### Calculated mean nearest-neighbour distance and density of crystals of space group R-3c

For 12 crystals of space group R-3c, the mean nearest-neighbour distance and density given here were obtained from MACE-MPA-0 calculations carried out with MACE. The mean atomic mass needs no calculation of the crystal and is obtained from the formula alone.

```
crystal	mean nearest-neighbour distance (Å)	mean atomic mass (u)	density (g/cm³)
AlH3	1.7286	7.5	1.4
Al5Cu	2.7675	33.1	3.5
Ti3N2	2.0703	34.3	5.1
InF3	2.1080	43.0	4.4
GaInO3	2.0215	46.5	6.9
DyAlO3	1.9713	47.5	7.7
In2O3	2.1560	55.5	7.0
LaRhO3	2.1343	58.0	7.5
Zr3N2	2.2671	60.3	6.9
Cu5Mo	2.5715	68.9	9.0
Lu2S3	2.6519	89.2	6.3
Hf3N2	2.2420	112.7	13.4
```

There is a general tendency for the mean atomic mass to be higher in crystals whose density is higher. The tendency does not hold for every pair. DyAlO3 has the higher density (7.7 g/cm³ against 6.3 g/cm³ for Lu2S3), yet its mean atomic mass of 47.5 u is lower than that of Lu2S3, at 89.2 u. Because density is mean atomic mass divided by volume per atom, the heavier atoms of Lu2S3 are more than offset by its larger volume per atom, 23.698 Å³ against 10.284 Å³ for DyAlO3, making Lu2S3 the less dense of the two. The 3 crystals that contain aluminium have a mean density of 4.2 g/cm³, while the remaining ones average 7.4 g/cm³.